Here we compare mean nearest-neighbour distance and Poisson's ratio for 8 crystals that contain gallium. The values come from calculations with vdW-DF-C09, run in SIESTA.

```
crystal            structure  mean nearest-neighbour distance (Å)  Poisson's ratio
GaInTe5                  I-4                               2.7685           0.2480
SrGa2P2             P6_3/mmc                               2.5709           0.2148
Ga2InSbAs2              P3m1                               2.5681           0.2741
LiGaSi          half-Heusler                               2.5411           0.1874
GaAlAs2                  R3m                               2.4714           0.2589
GaP                 wurtzite                               2.3747           0.2420
GaBP2                   P3m1                               2.0955           0.2060
LuGaO3      cubic perovskite                               2.0521           0.2716
```

Mean nearest-neighbour distance and Poisson's ratio do not follow each other in any clear way in this set. Group the crystals by whether they contain phosphorus. There are 3 that do, with a mean Poisson's ratio of 0.2209. The others have a mean of 0.2480.